Calculated mean nearest-neighbour distance and maximum zone-centre phonon frequency without LO shift of crystals of space group P3m1

The table below lists the calculated mean nearest-neighbour distance and maximum zone-centre phonon frequency without LO shift of 16 crystals of space group P3m1, obtained with PET-OMat-S in UPET 0.3.1.

| crystal | mean nearest-neighbour distance (Å) | max. phonon at Γ, no LO shift (cm⁻¹) |
|---|---|---|
| Cd3Hg3Te5Se | 2.832 | 153.2 |
| Cd7HgSe8 | 2.690 | 183.4 |
| Cu2Ag7Sn3 | 2.840 | 183.4 |
| Ni2CuPb | 2.603 | 195.4 |
| MgCd2Te3 | 2.844 | 248.5 |
| Fe2NiAg | 2.550 | 276.9 |
| MgCd7Se8 | 2.669 | 281.6 |
| Co2AgRh | 2.521 | 283.8 |
| AlCoCu | 2.488 | 316.9 |
| CaGeP2 | 2.423 | 406.3 |
| Al2GaInP4 | 2.406 | 433.4 |
| BeCd2Te3 | 2.659 | 452.2 |
| Hf3Cr3CN5 | 2.140 | 612.3 |
| ZrAl2W3C2 | 2.314 | 632.0 |
| YScAlN3 | 2.228 | 648.8 |
| Si2GeSnO8 | 1.659 | 1179.4 |

At the top of the range stands Si2GeSnO8, with a maximum zone-centre phonon frequency without LO shift of 1179.4 cm⁻¹. At the bottom stands Cd3Hg3Te5Se, with 153.2 cm⁻¹. If the rows are compared pairwise, the one with the larger mean nearest-neighbour distance usually has the lower maximum zone-centre phonon frequency without LO shift. BeCd2Te3 runs against this trend. Its mean nearest-neighbour distance is larger than that of Co2AgRh (2.659 Å against 2.521 Å), yet its maximum zone-centre phonon frequency without LO shift is higher (452.2 cm⁻¹ against 283.8 cm⁻¹).